The table below lists the maximum shift of a host atom, outward shift of the neighbours, defect formation energy and density of states near the Fermi level of 8 sulfur vacancies in crystals that contain sulfur, calculated with PBE in the unnamed code.

```
crystal    crystal structure                                                                 defect  max. shift of a host atom (Å)  mean outward shift of neighbours (Å)  defect formation energy (eV)  DOS within 0.4 eV of the Fermi level (states/eV per atom)
Ti2SeS                  Imm2                                            S vacancy, cell of 31 atoms                           0.06                                  0.04                         4.423                                                       0.51
ReMoTe2S2               Imm2                    S vacancy (next to 1 Mo and 2 Re), cell of 23 atoms                           0.10                                 −0.03                         3.636                                                       0.47
Nb4PC2S                P-6m2  S vacancy, +2.4% biaxial strain in the (0001) plane, cell of 31 atoms                           0.06                                  0.02                         2.430                                                       0.40
Co2NiS4               spinel                                            S vacancy, cell of 27 atoms                           0.34                                  0.20                         2.311                                                       0.64
GaCuS2                Pmn2_1                    S vacancy (next to 1 Cu and 3 Ga), cell of 31 atoms                           1.13                                 −0.30                         2.154                                                       0.24
CuAsS                   Pnma                                            S vacancy, cell of 23 atoms                           0.55                                  0.31                         1.726                                                       0.12
TaAgS3                  Cmcm                             S vacancy (10-fold site), cell of 29 atoms                           1.37                                 −0.19                         1.694                                                       0.24
Cu6SeS5                 P3m1                              S vacancy (site 1 of 5), cell of 35 atoms                           0.60                                  0.40                         1.351                                                       0.41
```

Across these crystals, defect formation energy shows no clear dependence on outward shift of the neighbours. At the top of the outward shift of the neighbours range sits the S vacancy in Cu6SeS5 with 0.40 Å. At the bottom is the S vacancy in GaCuS2 with −0.30 Å.

All defects are taken as neutral. Their energies refer to atoms exchanged with the pure elements.